Crystals that contain oxygen: net spin moment per atom and density of states near the Fermi level

The numbers below are calculated, not measured. They give net spin moment per atom and density of states near the Fermi level for 12 crystals that contain oxygen, from BLYP runs in SIESTA. The structures were relaxed first, with PBE. These calculations used them as they were. The mean atomic mass column comes straight from the formula, not from the calculations.

```
crystal    structure  net moment per atom (μB)  DOS within 0.2 eV of the Fermi level (states/eV per atom)  mean atomic mass (u)
NaMn2HO5          Cm                     0.699                                                       0.23                  23.8
TiVO4           Cmmm                     0.166                                                       0.50                  27.1
V3AlO6            R3                     0.600                                                       0.68                  27.6
SrMgVO4         I4mm                     0.123                                                       0.32                  32.4
SrCaVO4         I4mm                     0.122                                                       0.31                  34.7
SrVZnO4         I4mm                     0.107                                                       0.50                  38.3
ZnCuO2            Cm                     0.001                                                       0.80                  40.2
Zn4CuO5          R3m                     0.001                                                       0.35                  40.5
SrHfTi2O6        R32                     0.154                                                       0.40                  45.8
CaLaRu2O6      Fm-3m                     0.233                                                       0.65                  47.7
Sr2RuSnO6       I4/m                     0.200                                                       0.43                  49.1
VPbSO2        P4/mmm                     0.202                                                       0.29                  64.4
```

I looked for a relation between density of states near the Fermi level and net spin moment per atom. In this table there isn't a clear one. I split the table. The 3 crystals that contain zinc average 0.036 μB in net spin moment per atom. The remaining ones average 0.278 μB.